### Crystals that contain sulfur: degree of spin polarisation near the Fermi level and density of states near the Fermi level

This table contains 8 crystals that contain sulfur. Their degree of spin polarisation near the Fermi level and density of states near the Fermi level were computed with LDA in GPAW 26.7.0 with local orbitals. The structures used had been relaxed beforehand with rev-vdW-DF2. Some of these crystals exist only on paper, and calculations of this kind do not reveal whether all of them can be made.

```
crystal    structure  degree of spin polarisation (%)  DOS within 0.2 eV of the Fermi level (states/eV per atom)
ReWS4          P-6m2                            12.93                                                       0.61
NbVSe2S2        P3m1                             1.82                                                       0.65
HfVSe2S2        P3m1                            67.94                                                       0.37
TaFeS4         P-6m2                            14.13                                                       0.67
TaReSe2S2      P-6m2                             7.10                                                       0.77
VSn2S6         P-3m1                            86.33                                                       0.33
VSnSe2S2        P3m1                            78.95                                                       0.44
HfVTe2S2        P2/m                            56.09                                                       0.66
```

The density of states near the Fermi level ranges from 0.33 states/eV per atom for VSn2S6 to 0.77 states/eV per atom for TaReSe2S2. Crystals with a higher density of states near the Fermi level tend to have a lower degree of spin polarisation near the Fermi level. An exception is formed by TaFeS4 and NbVSe2S2: TaFeS4 has the higher density of states near the Fermi level (0.67 states/eV per atom against 0.65 states/eV per atom), yet its degree of spin polarisation near the Fermi level is higher (14.13 % against 1.82 %). Crystals that contain vanadium, 5 in number, average 0.49 states/eV per atom in density of states near the Fermi level, while the remaining crystals average 0.68 states/eV per atom.